**Results for films with (11-20) faces: mean nearest-neighbour distance and density of states near the Fermi level**

The table lists the mean nearest-neighbour distance and density of states near the Fermi level of 14 films with (11-20) faces, calculated with PBEsol in the unnamed plane-wave code.

| crystal | crystal structure | film | mean nearest-neighbour distance (Å) | DOS within 0.2 eV of the Fermi level (states/eV per atom) |
|---|---|---|---|---|
| LaYAl6(11-20) | P-6m2 | 6.4 Å | 2.808 | 0.8 |
| VSi2(11-20) | P6_222 | 7.5 Å | 2.451 | 0.7 |
| La2Al2I(11-20) | P6_3/mmc | 4.4 Å | 2.927 | 1.1 |
| AuPt(11-20) | WC type | 8.3 Å | 2.662 | 0.8 |
| RuMo(11-20) | WC type | 6.9 Å | 2.580 | 1.2 |
| TaSi3C4(11-20) | P3m1 | 7.9 Å | 1.863 | 0.2 |
| CoCu2Ag(11-20) | P-6m2 | 5.2 Å | 2.421 | 0.8 |
| LaTiAl4(11-20) | P6/mmm | 8.9 Å | 2.731 | 0.7 |
| Mn2ZnO6(11-20) | P-31m | 9.6 Å | 1.788 | 0.4 |
| RuO3(11-20) | P6_322 | 9.4 Å | 1.810 | 0.5 |
| Zr2TaSiC4(11-20) | P3m1 | 8.5 Å | 1.999 | 0.3 |
| Ti3Al2Mo(11-20) | P-3m1 | 8.9 Å | 2.655 | 1.0 |
| SrLa(11-20) | WC type | 9.6 Å | 3.592 | 1.9 |
| Ti2InC(11-20) | P6_3/mmc | 7.8 Å | 2.264 | 0.9 |

At the two ends of the range in density of states near the Fermi level stand SrLa(11-20), with 1.9 states/eV per atom, and TaSi3C4(11-20), with 0.2 states/eV per atom. The mean nearest-neighbour distance and the density of states near the Fermi level broadly increase together across the table. LaTiAl4(11-20) and Ti2InC(11-20) depart from this. LaTiAl4(11-20) has the larger mean nearest-neighbour distance (2.731 Å against 2.264 Å), yet its density of states near the Fermi level is lower (0.7 states/eV per atom against 0.9 states/eV per atom). Another case concerns LaYAl6(11-20) and RuMo(11-20). The mean nearest-neighbour distance is larger for LaYAl6(11-20) (2.808 Å versus 2.580 Å), and yet the density of states near the Fermi level of LaYAl6(11-20) (0.8 states/eV per atom) is lower than that of RuMo(11-20) (1.2 states/eV per atom). Crystals that contain silicon, 3 in number, show a mean density of states near the Fermi level of 0.4 states/eV per atom, while the others show 0.9 states/eV per atom.